### Density of states near the Fermi level and distance to the site's neighbours for a set of point defects in crystals that contain phosphorus

The table below holds the density of states near the Fermi level and distance to the site's neighbours for 11 point defects in crystals that contain phosphorus. All values are computed with PBEsol in GPAW 26.7.0.

```
crystal,crystal structure,defect,DOS within 0.4 eV of the Fermi level (states/eV per atom),mean distance to neighbours (Å)
LiFeP,P4/nmm,25% Cr,0.67,2.257
Cs2TiPCl,P-6m2,"Se-doped, cell of 35 atoms",0.58,2.573
Ti2PTe2,–,"14.3% B, sheet",0.52,2.306
BaIr2P2,I4/mmm,25% As,0.44,2.498
WP,WC type,12.5% S,0.39,2.448
NbP,WC type,"5.56% Cr, +1.5% biaxial strain in the (0001) plane",0.34,2.451
Mo2As3P,Cm,16.7% Si,0.33,2.716
TaNbAsP,Imm2,20% Sn,0.31,2.699
SrIrP,P2_13,25% As,0.25,2.398
CoP3,Im-3,12.5% Zn,0.17,2.383
SiP2,Pa-3,"Ge-doped, cell of 24 atoms",0.15,2.478
```

The density of states near the Fermi level and the distance to the site's neighbours appear unrelated in this set of crystals. Of all the crystals here, LiFeP with 25% Cr has the highest density of states near the Fermi level (0.67 states/eV per atom) and Ge-doped SiP2 the lowest density of states near the Fermi level (0.15 states/eV per atom).